# Surface energy, band gap and work function for a set of films that contain oxygen

I ran PBE calculations in Quantum ESPRESSO 7.5 for 7 films that contain oxygen. The table gives the resulting surface energy, band gap and work function for each of them.

```
crystal	crystal structure	film	surface energy (J/m²)	band gap (eV)	work function (eV)
Sr2CuO3(001)	Immm	6.4 Å	0.58	0.000	2.164
LiInO(110)	P4/mmm	6.4 Å	0.41	0.000	3.809
MoO2(100)	P4_2/mnm	4.7 Å	1.16	0.000	4.398
RhRuO4(001)	P2_1/c	10.3 Å	1.28	0.000	5.413
Ti2O3(100)	Pnma	7.9 Å	0.70	0.000	4.369
LiAlO2(10-10)	R-3m	8.2 Å	3.33	0.000	5.993
InAgO2(10-10)	R-3m	4.8 Å	1.37	0.000	5.529
```

As a rule, where the surface energy is higher, the work function is larger too. Not every pair fits. The work function of Sr2CuO3(001) is smaller than that of LiInO(110) (2.164 eV against 3.809 eV), although the surface energy of Sr2CuO3(001) is higher (0.58 J/m² against 0.41 J/m²). The highest surface energy in the table belongs to LiAlO2(10-10) (3.33 J/m²), the lowest to LiInO(110) (0.41 J/m²).